For 8 films with (11-20) faces, I calculated the electron affinity, ionisation energy and minimum direct gap with LDA, using CP2K 2026.2. The values are collected below. Before these calculations, the structures were relaxed with a different method, r2SCAN.

| crystal | crystal structure | film | electron affinity (eV) | ionisation energy (eV) | minimum direct gap (eV) |
|---|---|---|---|---|---|
| ScGa3C3(11-20) | P-6m2 | 8.6 Å | 3.90 | 4.148 | 0.312 |
| NaSbO3(11-20) | R-3 | 10.7 Å | 5.17 | 7.138 | 1.967 |
| AlGa2In2P5(11-20) | R3m | 7.9 Å | 4.26 | 5.533 | 1.566 |
| ZnCdHgTe3(11-20) | P3m1 | 9.0 Å | 4.09 | 5.317 | 1.232 |
| Mg3Se2S(11-20) | P3m1 | 4.1 Å | 3.55 | 6.285 | 2.743 |
| RbSbF6(11-20) | R-3 | 3.9 Å | 4.34 | 9.764 | 5.441 |
| In3P2N(11-20) | P3m1 | 5.9 Å | 4.76 | 5.218 | 0.659 |
| MgCdTe2(11-20) | P3m1 | 9.2 Å | 3.83 | 5.833 | 2.004 |

The largest minimum direct gap in the table belongs to RbSbF6(11-20) (5.441 eV), and the smallest to ScGa3C3(11-20) (0.312 eV). Crystals with a higher ionisation energy tend to have a larger minimum direct gap as well, although the trend is not strict. Compare NaSbO3(11-20) with Mg3Se2S(11-20). The ionisation energy is 7.138 eV for NaSbO3(11-20) and 6.285 eV for Mg3Se2S(11-20), so it is higher for NaSbO3(11-20), yet the minimum direct gap of NaSbO3(11-20), 1.967 eV, is smaller than the 2.743 eV of Mg3Se2S(11-20).